This brief records the surface energy and mean nearest-neighbour distance calculated for 9 films with (010) faces that contain silicon. All values came from PET-OMat-S calculations run in UPET.

\begin{tabular}{lrrrr}
\hline
crystal & crystal structure & film & surface energy (J/m²) & mean nearest-neighbour distance (Å) \\
\hline
ZrHfCo4Si4(010) & C2/m & 7.4 Å & 2.432 & 2.34 \\
HfPtSi(010) & Pnma & 5.8 Å & 2.106 & 2.53 \\
HfVSi4(010) & Amm2 & 3.6 Å & 1.837 & 2.47 \\
TiSi(010) & Cmmm & 8.3 Å & 1.028 & 2.64 \\
CoCuSi2(010) & Pmc2\_1 & 17.0 Å & 1.457 & 2.31 \\
NiPdSi2(010) & Pmmn & 4.9 Å & 1.254 & 2.38 \\
Si7C(010) & Cm & 7.3 Å & 1.207 & 2.10 \\
NiPtSi2(010) & Pmc2\_1 & 17.6 Å & 1.835 & 2.33 \\
W3Si4Ge2(010) & Fmm2 & 13.9 Å & 1.615 & 2.57 \\
\hline
\end{tabular}

ZrHfCo4Si4(010) had the highest surface energy, at 2.432 J/m², and TiSi(010) the lowest, at 1.028 J/m². The mean nearest-neighbour distance and the surface energy showed no evident connection across these crystals.